Results for point defects in crystals that contain nitrogen: change in volume per atom and distance to the site's neighbours

For 12 point defects in crystals that contain nitrogen, the change in volume per atom and distance to the site's neighbours come from calculations with PBEsol in VASP 6.6.1. The table collects them.

| crystal | crystal structure | defect | change in volume (%) | mean distance to neighbours (Å) |
|---|---|---|---|---|
| SiGe2Sn3N8 | Pm | 6.25% S | 5.23 | 2.32 |
| AlIn2N3 | P3m1 | Hg-doped, cell of 24 atoms | 3.50 | 2.29 |
| YSc3InN5 | I4mm | Ba-doped, cell of 50 atoms | 2.56 | 2.54 |
| AlGa2AsN2 | P3m1 | 12.5% O | 2.06 | 2.08 |
| Re2N | P6_3/mmc | F-doped, cell of 24 atoms | 1.93 | 2.32 |
| MoN | P6_3mc | 4.17% Sn | 0.98 | 2.20 |
| W3Mo5N8 | P3m1 | 12.5% O | 0.79 | 2.28 |
| Sc2AlIn2N5 | R3m | 25% Sn | 0.70 | 2.26 |
| ZrHfTiN3 | P3m1 | Mo-doped, cell of 24 atoms | 0.23 | 2.21 |
| Ga5In3N8 | P3m1 | Mn-doped, cell of 48 atoms | 0.08 | 1.97 |
| MgGeN2 | P3m1 | Fe-doped, +2% biaxial strain in the (0001) plane, cell of 36 atoms | -0.83 | 1.72 |
| TaNb7N8 | Pmm2 | 14.3% V | -2.23 | 2.14 |

The change in volume per atom is largest for SiGe2Sn3N8 with 6.25% S (5.23 %) and smallest for TaNb7N8 with 14.3% V (-2.23 %). The distance to the site's neighbours and the change in volume per atom tend to rise together. A larger distance to the site's neighbours usually comes with a larger change in volume per atom. An exception to the trend: Sc2AlIn2N5 with 25% Sn has a larger distance to the site's neighbours than AlGa2AsN2 with 12.5% O (2.26 Å against 2.08 Å), but a smaller change in volume per atom (0.70 % against 2.06 %). Likewise, TaNb7N8 with 14.3% V and Mn-doped Ga5In3N8 run against the tendency. For TaNb7N8 with 14.3% V, the distance to the site's neighbours is 2.14 Å and the change in volume per atom is -2.23 %. For Mn-doped Ga5In3N8, the values are 1.97 Å and 0.08 %. So TaNb7N8 with 14.3% V has the larger distance to the site's neighbours but the smaller change in volume per atom.